The substitution energy and density of states near the Fermi level shown here for 9 point defects in crystals that contain hafnium are calculated values. GPAW 26.7.0 was used, with r2SCAN as the method.

| crystal | crystal structure | defect | substitution energy (eV) | DOS within 0.4 eV of the Fermi level (states/eV per atom) |
|---|---|---|---|---|
| HfSi2 | Cmcm | Al-doped, cell of 30 atoms | -0.101 | 0.197 |
| Hf4CN3 | Pm-3m | Ti-doped, cell of 32 atoms | 0.221 | 0.281 |
| Hf2InC | P6_3/mmc | P-doped, cell of 32 atoms | 0.676 | 0.283 |
| Zr2HfCN2 | P-3m1 | P-doped, cell of 24 atoms | 1.422 | 0.290 |
| ZrHf3N4 | P4/mmm | Ta-doped, cell of 32 atoms | 1.921 | 0.314 |
| HfTa2C3 | I4/mmm | Mo-doped, cell of 30 atoms | 2.317 | 0.289 |
| HfTiSi3Ge | Cm | Mg-doped, cell of 24 atoms | 2.551 | 0.224 |
| HfTiN2 | P4/mmm | W-doped, cell of 32 atoms | 3.822 | 0.401 |
| Hf2S | P6_3/mmc | I-doped, cell of 24 atoms | 4.147 | 0.490 |

- In general, the density of states near the Fermi level is higher where the substitution energy is higher.
- Mg-doped HfTiSi3Ge and P-doped Zr2HfCN2 go against this. Although the substitution energy of Mg-doped HfTiSi3Ge (2.551 eV) is higher than that of P-doped Zr2HfCN2 (1.422 eV), a lower density of states near the Fermi level is obtained for Mg-doped HfTiSi3Ge: 0.224 states/eV per atom against 0.290 states/eV per atom.
- Of all crystals in the table, Al-doped HfSi2 has the lowest density of states near the Fermi level (0.197 states/eV per atom) and I-doped Hf2S the highest (0.490 states/eV per atom).